## Computed gap between filled and empty levels and maximum atomic spin moment, point defects in crystals that contain cobalt

The table below lists the gap between filled and empty levels and maximum atomic spin moment of 8 point defects in crystals that contain cobalt, which I calculated with r2SCAN in VASP. I did not relax the structures with the method used for these numbers. They were relaxed with PBEsol first.

| crystal | crystal structure | defect | gap between filled and empty levels (eV) | max. spin moment of an atom (μB) |
|---|---|---|---|---|
| Cr2CoO4 | spinel | Cr-on-Co antisite, cell of 28 atoms | 0.18 | 3.51 |
| CoCl2 | – | 14.3% Li, sheet | 0.14 | 2.68 |
| Al2CoO4 | spinel | Co-on-Al antisite, cell of 28 atoms | 0.02 | 2.66 |
| Li2CoCl4 | Cmmm | Sb-doped, cell of 28 atoms | 0.14 | 2.41 |
| TiCoSb | R3m | Co-on-Ti antisite, −2% biaxial strain in the (111) plane, cell of 24 atoms | 0.32 | 2.32 |
| MgCo2S4 | spinel | Cu interstitial, cell of 29 atoms | 0.00 | 0.82 |
| NaCoO2 | R-3m | Co vacancy, cell of 27 atoms | 0.29 | 0.34 |
| CoAgO2 | R-3m | Ag vacancy, cell of 27 atoms | 0.00 | 0.12 |

The maximum atomic spin moment and the gap between filled and empty levels do not appear to be related in any clear way here.